### Reading a table of films that contain germanium: work function and density of states near the Fermi level

We begin with a table of 14 films that contain germanium, giving the work function and density of states near the Fermi level of each as calculated with PBEsol in the program VASP. All geometries were taken from earlier relaxations with PBE.

```
crystal          crystal structure             film  work function (eV)  DOS within 0.2 eV of the Fermi level (states/eV per atom)
GeSn(0001)                    R-3m  7.2 Å, H-capped               4.616                                                      0.026
NaAlGe(100)                 P4/nmm           10.5 Å               3.542                                                      0.183
LiGe(110)                   I4_1/a           10.5 Å               3.779                                                      0.275
Si2GeC(11-20)                  R3m            5.1 Å               4.840                                                      0.328
NiPdSiGe(100)               Pmn2_1           10.0 Å               4.659                                                      0.399
Pt2SiGe(100)                Pmn2_1            7.3 Å               4.822                                                      0.429
NiRuGe2(100)                  P2_1            4.8 Å               4.567                                                      0.450
CoNiGe2(010)                Pmc2_1            5.9 Å               4.421                                                      0.468
NiPd2IrGe2(001)              P-4m2           19.3 Å               4.782                                                      0.469
NiGe(001)                     Pnma           11.7 Å               4.484                                                      0.484
MoSiGe(100)                   I4mm           11.5 Å               4.786                                                      0.602
CoAuGe2(100)                Pmn2_1            3.6 Å               4.552                                                      0.612
PdIrGe(100)                 P4/nmm            9.7 Å               5.016                                                      0.620
MoGe2(110)                  I4/mmm           11.8 Å               4.356                                                      0.689
```

Setting the work function against the density of states near the Fermi level, we find no consistent pattern in these crystals. Looking down the density of states near the Fermi level column, the values run from 0.026 states/eV per atom for GeSn(0001) up to 0.689 states/eV per atom for MoGe2(110).